**Table of mean nearest-neighbour distance and band gap, crystals that contain fluorine**

This entry records calculated mean nearest-neighbour distance and band gap for 12 crystals that contain fluorine. All values were obtained with r2SCAN as implemented in VASP.

```
crystal	mean nearest-neighbour distance (Å)	band gap (eV)
SrIF (P4/nmm)	2.82	5.09
KLiF2 (P4/mmm)	2.46	6.47
LaF3 (ReO3 type)	2.33	7.60
RbFeF3 (cubic perovskite)	2.25	0.00
Li3AgF4 (Pm-3m)	2.25	1.43
ZrF (P4_2/mmc)	2.20	0.00
MgAuF3 (cubic perovskite)	2.12	0.39
Rb2VF6 (Fm-3m)	2.11	0.00
BaAgF6 (R-3m)	2.09	0.00
RbAsF6 (R-3)	1.90	6.47
K2PO3F (Pnma)	1.85	5.35
AlF3 (ReO3 type)	1.80	8.67
```

Comparing the mean nearest-neighbour distance with the band gap across the table reveals no clear pattern.